**Table of band gap, density and effective electron mass: crystals that contain oxygen**

For this table we calculated the band gap, density and effective electron mass of 8 crystals that contain oxygen, using PW91 as implemented in SIESTA.

| crystal | structure | band gap (eV) | density (g/cm³) | electron mass (mₑ) |
|---|---|---|---|---|
| GeC2O6 | C222 | 3.62 | 3.29 | 0.7 |
| ZnAlTlO4 | R3m | 0.79 | 6.94 | 0.2 |
| LuSc2BiO6 | R32 | 1.68 | 7.30 | 0.5 |
| LiHf2InO6 | Pmm2 | 1.96 | 6.53 | 0.6 |
| GaInO3 | R3c | 1.24 | 6.64 | 0.1 |
| ScAlO3 | R32 | 4.34 | 3.85 | 1.8 |
| AlInO3 | R3m | 1.90 | 5.54 | 0.2 |
| Sc2AlGaO6 | R3 | 4.44 | 4.45 | 0.6 |

On the whole, density and band gap move in opposite directions here: a higher density usually comes with a smaller band gap. The trend does not hold for Sc2AlGaO6 and GeC2O6. Sc2AlGaO6 has a higher density than GeC2O6 (4.45 g/cm³ and 3.29 g/cm³). Its band gap of 4.44 eV is still larger than the 3.62 eV of GeC2O6. The highest density in this set belongs to LuSc2BiO6 (7.30 g/cm³). The lowest belongs to GeC2O6 (3.29 g/cm³).